Crystals that contain titanium: calculated densities of states near the Fermi level

The densities of states near the Fermi level given here for 12 crystals that contain titanium were obtained by calculation, with revPBE as the method and SIESTA as the code. These calculations start from structures relaxed in a preceding step with PBEsol. The mean atomic mass listed here is derived from the formula, not computed by the workflow.

```
crystal	structure	mean atomic mass (u)	DOS within 0.2 eV of the Fermi level (states/eV per atom)
CaTi2Pb2	P4/nmm	110.04	1.628
Ti2CoCu	P4/mmm	54.55	1.141
Ti3C2F	P-4m2	31.10	0.853
TiMnN2	P6_3/mmc	32.70	0.713
TiMoN2	P6_3/mmc	42.96	0.594
TiNbGe2	Cmmm	71.51	0.513
TiB	Pnma	29.34	0.490
Hf3TiN2	Amm2	101.89	0.436
La2ScTiO6	P4/mmm	46.66	0.418
TiGa3	I4/mmm	64.26	0.353
Ti3WC4	Pm-3m	46.94	0.321
Hf2TiC3	P-3m1	73.48	0.142
```

Sorting the table by mean atomic mass does not bring the density of states near the Fermi level into any recognisable order. The highest density of states near the Fermi level in this set belongs to CaTi2Pb2 (1.628 states/eV per atom), and the lowest density of states near the Fermi level belongs to Hf2TiC3 (0.142 states/eV per atom).